I ran HSE06@PBE calculations in GPAW 26.7.0 for 10 films that contain potassium. The table gives their ionisation energy, minimum direct gap and electron affinity. Before these calculations, the structures were relaxed with PBE.

| crystal | crystal structure | film | ionisation energy (eV) | minimum direct gap (eV) | electron affinity (eV) |
|---|---|---|---|---|---|
| K2SiF6(110) | Fm-3m | 5.8 Å | 10.07 | 8.795 | 1.272 |
| K2PdCl6(111) | Fm-3m | 11.5 Å | 7.87 | 2.551 | 5.335 |
| KCaCO3F(11-20) | P-6m2 | 5.2 Å | 6.98 | 5.525 | 1.456 |
| K2NaCl3(11-20) | P-3m1 | 6.5 Å | 6.80 | 5.366 | 1.437 |
| KI(001) | rock salt | 18.0 Å | 6.41 | 4.787 | 1.621 |
| KYS2(11-20) | R-3m | 4.1 Å | 6.04 | 4.084 | 1.958 |
| K6Au6Ge3Te4Se8(010) | – | 10 Å, Te at the surface | 5.57 | 2.067 | 3.561 |
| KInTe2(101) | I4/mcm | 5.7 Å | 4.91 | 2.640 | 2.434 |
| RbKS(111) | – | 9 Å, K at the surface | 4.03 | 2.926 | 1.277 |
| K3P(0001) | P6_3/mmc | 20.3 Å | 2.56 | 0.887 | 1.756 |

K2SiF6(110) has the highest ionisation energy in the table, at 10.07 eV. K3P(0001) has the lowest, at 2.56 eV. Crystals with a higher ionisation energy mostly have a larger minimum direct gap as well. It is a tendency, not a strict rule. Compare K2PdCl6(111) with KI(001). K2PdCl6(111) has the higher ionisation energy of the two, 7.87 eV against 6.41 eV. Its minimum direct gap is still smaller, 2.551 eV against 4.787 eV.